The 6 crystals of space group I4mm that contain arsenic in the table are listed with their density, volume per atom and formation energy. These were obtained from calculations with PBEsol in VASP. Unlike the other columns, the mean atomic mass is fixed by the chemical formula.

```
crystal   density (g/cm³)  mean atomic mass (u)  volume per atom (Å³)  formation energy (eV/atom)
BaAg2AsP              7.0                    92                  21.6                      -0.480
BaAu2AsP              9.7                   127                  21.7                      -0.508
YAlInAs3              5.8                    76                  21.8                      -0.513
BaCu2AsP              6.4                    74                  19.3                      -0.540
CaFe2AsP              5.8                    52                  14.8                      -0.782
SrPd2AsP              7.4                    81                  18.3                      -0.838
```

In most cases, a crystal whose volume per atom is larger also has a higher formation energy. YAlInAs3 and BaAg2AsP run against this tendency. YAlInAs3 has the larger volume per atom, 21.8 Å³ against 21.6 Å³, but its formation energy, -0.513 eV/atom, is lower than the -0.480 eV/atom of BaAg2AsP. Of the crystals in the table, 3 contain barium. Their mean volume per atom is 20.9 Å³, against 18.3 Å³ for the remaining ones.